Calculated band gaps for crystals of space group Pc

Calculations with HSE06 in VASP supplied the band gaps for the 15 crystals of space group Pc listed here. Relaxation of the crystal structures preceded these calculations and was carried out with r2SCAN. The mean atomic mass is included for reference. It depends only on the formula and not on any calculation.

```
crystal      mean atomic mass (u)  band gap (eV)
Cd3HgSe4                      107           1.09
ZrHfSe4                        98           1.39
ZnCd3Se4                       90           1.68
TaNbP2                         84           0.00
Pd2TeSeS2                      81           1.14
SnSeS                          77           2.40
Cd2GeSnAsP3                    73           0.00
Cu3AsSe4                       73           0.00
TiSeS                          53           1.88
HfVO4                          49           2.54
ScIn3O6                        49           3.38
HfTiO4                         48           4.83
ZnCdSiGeO6                     37           4.07
MgZn3O4                        36           3.09
Sc3InO6                        35           5.44
```

Broadly speaking, band gap and mean atomic mass move in opposite directions in this table. The tendency does not hold everywhere. For ZnCd3Se4, the band gap is 1.68 eV, above the 0.00 eV of Cd2GeSnAsP3, but the mean atomic mass of ZnCd3Se4, 90 u, is higher than that of Cd2GeSnAsP3, 73 u. A mean band gap of 3.89 eV is found for the 6 entries that contain oxygen, compared with 1.06 eV for the rest.